**Calculated outward shift of the neighbours and maximum shift of a host atom of indium vacancies in crystals that contain selenium**

For 7 indium vacancies in crystals that contain selenium, the table gives the outward shift of the neighbours and maximum shift of a host atom. These are calculated values, obtained with MACE-MPA-0+D3(BJ) in MACE 0.3.16.

| crystal | crystal structure | defect | mean outward shift of neighbours (Å) | max. shift of a host atom (Å) |
|---|---|---|---|---|
| Ga2In2TeSe3 | P3m1 | In vacancy (next to 1 Ga and 3 Te), cell of 31 atoms | −0.183 | 2.1 |
| Ga3InSe2S2 | P3m1 | In vacancy, cell of 31 atoms | −0.339 | 1.6 |
| In2TeSe | Pmn2_1 | In vacancy (site 1 of 4), cell of 31 atoms | −0.432 | 1.6 |
| GaIn3Se4 | P3m1 | In vacancy (site 3 of 3), cell of 31 atoms | −0.765 | 1.4 |
| InSe | P6_3/mmc | In vacancy, cell of 31 atoms | −0.754 | 1.4 |
| GaIn3Te2Se2 | P3m1 | In vacancy (site 3 of 3), cell of 31 atoms | −0.729 | 1.3 |
| GaIn3Se3S | P3m1 | In vacancy (next to 1 In and 3 Se), cell of 31 atoms | −0.769 | 1.2 |

- As a rule, the outward shift of the neighbours is larger where the maximum shift of a host atom is larger, with some exceptions.
- One exception is the In vacancy in GaIn3Se4, with a maximum shift of a host atom of 1.4 Å and an outward shift of the neighbours of −0.765 Å, compared with the In vacancy in GaIn3Te2Se2, with a maximum shift of a host atom of 1.3 Å and an outward shift of the neighbours of −0.729 Å. Its maximum shift of a host atom is larger, but its outward shift of the neighbours is smaller.
- If we split the table, the 3 crystals that contain tellurium come to a mean maximum shift of a host atom of 1.7 Å, compared with 1.4 Å for the remaining ones.